## Calculated minimum direct gaps of crystals of space group C2/m

For 15 crystals of space group C2/m, the table gives the minimum direct gaps. These are calculated values, obtained with WC in FLEUR. The atomic positions and cell shapes come from an earlier relaxation with PBEsol. Note the difference in origin: the mean atomic mass follows from the formula, while the other values were calculated. Keep in mind that such calculations cannot show whether every one of these crystals can be made, and some are known only on paper.

| crystal | mean atomic mass (u) | minimum direct gap (eV) |
|---|---|---|
| Sc2AlN3 | 26.49 | 0.83 |
| Al5InN6 | 27.81 | 3.33 |
| Si3Ge2SnN8 | 32.88 | 1.23 |
| AlInO3 | 37.96 | 2.58 |
| RbK5Cl6 | 41.14 | 5.17 |
| Zr2HfTiO8 | 44.73 | 2.50 |
| YAlInN3 | 45.45 | 1.84 |
| NaCu3S2 | 46.29 | 0.36 |
| Y6ScGaN8 | 47.51 | 0.58 |
| RbCu3S2 | 56.70 | 0.47 |
| Sr2ZrHfN4 | 62.62 | 0.65 |
| AlGa2Au3O6 | 71.11 | 0.50 |
| TaPb2BiO6 | 90.03 | 2.12 |
| Pb5Se3S2 | 133.70 | 0.16 |
| Pb4TeSe3 | 149.16 | 0.29 |

As a rule of thumb, a higher mean atomic mass goes with a smaller minimum direct gap in this table, with some exceptions. TaPb2BiO6 and NaCu3S2 go against this. Although TaPb2BiO6 has the higher mean atomic mass of the two (90.03 u and 46.29 u), its minimum direct gap of 2.12 eV is larger than the 0.36 eV of NaCu3S2.